## Table of density and volume per atom for crystals of two elements

Calculations with MACE-MPA-0 in MACE gave the density and volume per atom shown here for 7 crystals of two elements. Mean atomic masses are taken from the formulas, not from the calculations.

| crystal | structure | mean atomic mass (u) | density (g/cm³) | volume per atom (Å³) |
|---|---|---|---|---|
| AlIr3 | Cu3Au type | 150.91 | 17.348 | 14.445 |
| Pd2Rh | C2/m | 105.25 | 11.662 | 14.986 |
| CoRh | P-6m2 | 80.92 | 10.432 | 12.880 |
| Gd2O3 | P-4m2 | 72.50 | 7.205 | 16.709 |
| SnO2 | P6_222 | 50.24 | 3.634 | 22.957 |
| Si6Ge | R3m | 34.45 | 2.750 | 20.799 |
| MgO2 | Pa-3 | 18.77 | 3.157 | 9.873 |

The highest density in the table belongs to AlIr3 (17.348 g/cm³), the lowest density to Si6Ge (2.750 g/cm³). Where the density is higher, the mean atomic mass is mostly higher as well. Against the trend, MgO2, although its density (3.157 g/cm³) is higher than that of Si6Ge (2.750 g/cm³), has a mean atomic mass of 18.77 u, which is lower than the 34.45 u of Si6Ge. Although the atoms of Si6Ge are heavier than those of MgO2, Si6Ge has the lower density, because its volume per atom of 20.799 Å³ exceeds the 9.873 Å³ of MgO2. Among the 3 crystals that contain oxygen, the density averages 4.665 g/cm³. The other crystals average 10.548 g/cm³.